None of the numbers below were measured. The band gap and ionisation energy of these 10 single layers were calculated with PBE0@PBE in GPAW 26.7.0. The structures themselves were not relaxed in these calculations. That step had been done earlier with rev-vdW-DF2.

```
crystal,band gap (eV),ionisation energy (eV)
ZrSnF6,7.1,8.127
PbBr2,4.4,8.022
Na2ReI6,3.2,7.346
PtSnS4,2.7,7.088
MoS2,3.1,6.525
WS2,3.1,6.277
Sb2Se3,2.0,5.884
PbO,4.3,5.818
WSe2,2.9,5.712
WTe2,2.3,5.228
```

- The band gap generally follows the ionisation energy. Crystals with a higher ionisation energy mostly show a larger band gap, even if not all of them do.
- Compare PtSnS4 with PbO. PtSnS4 has a higher ionisation energy, 7.088 eV against 5.818 eV, and still its band gap, at 2.7 eV, is smaller than that of PbO, at 4.3 eV.
- The ionisation energy barely differs between Sb2Se3 (5.884 eV) and PbO (5.818 eV), but the band gap clearly does, at 2.0 eV and 4.3 eV.